PET-MAD-S 1.6 calculations in UPET 0.3.1 give the elastic constant C12, mean nearest-neighbour distance and density of the 10 crystals of space group P3m1 listed here.

```
crystal      C12 (GPa)  mean nearest-neighbour distance (Å)  density (g/cm³)
Al6AsP5          47.10                                2.376             2.59
Al3AsPN          63.32                                2.148             3.16
MgCu7Se2S6       71.51                                2.266             4.59
Sc3AlIn2N6      113.22                                2.060             4.67
GaIn3Sb2As2      35.89                                2.622             5.57
Cd2HgS3          49.97                                2.550             5.63
Pb2SbCl          19.34                                3.059             6.42
NbVCN           197.37                                2.123             7.15
VWCN            160.34                                2.090            11.20
TaW2Mo2C5       152.50                                2.197            12.44
```

Crystals with a larger mean nearest-neighbour distance mostly have a lower elastic constant C12. Against this tendency, NbVCN has a larger mean nearest-neighbour distance than Sc3AlIn2N6 (2.123 Å against 2.060 Å) and yet a higher elastic constant C12 (197.37 GPa against 113.22 GPa). At 197.37 GPa, the elastic constant C12 of NbVCN is the highest in the table. At 19.34 GPa, that of Pb2SbCl is the lowest.